The band gaps in the following table were computed in VASP 6.6.1 with r2SCANh, for 17 crystals that contain arsenic. The structures used here come from an earlier relaxation with r2SCAN, not with the method used for these values. Unlike the other columns, the mean atomic mass was not calculated but taken from the formula. Keep in mind that these calculations say nothing about whether each crystal can actually be made. Some of them are known only on paper.

| crystal | structure | band gap (eV) | mean atomic mass (u) |
|---|---|---|---|
| TaAsO5 | C2/c | 4.989 | 48.0 |
| SrCa2As2 | P-3m1 | 2.380 | 63.5 |
| NaSrAs | half-Heusler | 2.230 | 61.8 |
| CaSiAsP | I2_12_12_1 | 1.938 | 43.5 |
| Al5GaSb2As4 | Cm | 1.841 | 62.3 |
| Ag3AsS4 | I-42m | 1.409 | 65.8 |
| In4AsP3 | P-43m | 1.250 | 78.4 |
| AlGa5Sb2As4 | P1 | 1.226 | 76.6 |
| AlGaIn3As4P | Cm | 1.190 | 77.2 |
| AlGa4InAs6 | P3m1 | 1.053 | 72.5 |
| ScPdAs | half-Heusler | 0.915 | 75.4 |
| AlGaIn4As6 | Cm | 0.909 | 83.8 |
| Ga2In3As5 | C2 | 0.824 | 85.9 |
| Zn2Sn2SbAs3 | C2 | 0.589 | 89.3 |
| Al2In3Sb3As2 | R3m | 0.300 | 91.4 |
| Ga3In2As4N | R3m | 0.279 | 75.3 |
| AlIn3As3N | P3m1 | 0.222 | 76.3 |

The band gap ranges from 0.222 eV for AlIn3As3N to 4.989 eV for TaAsO5. There is a general tendency for the band gap to fall as the mean atomic mass rises, though not in every case.

This does not hold for In4AsP3 and Ga3In2As4N. Although In4AsP3 has a higher mean atomic mass, 78.4 u against 75.3 u, its band gap of 1.250 eV is larger than the 0.279 eV of Ga3In2As4N. Of AlGaIn4As6 and AlIn3As3N, AlGaIn4As6 has the higher mean atomic mass, 83.8 u to 76.3 u, and still its band gap (0.909 eV) is larger than that of AlIn3As3N (0.222 eV). So this pair breaks the tendency too. Taking the 8 crystals that contain indium on their own, their band gap averages 0.753 eV, against 1.946 eV for the rest.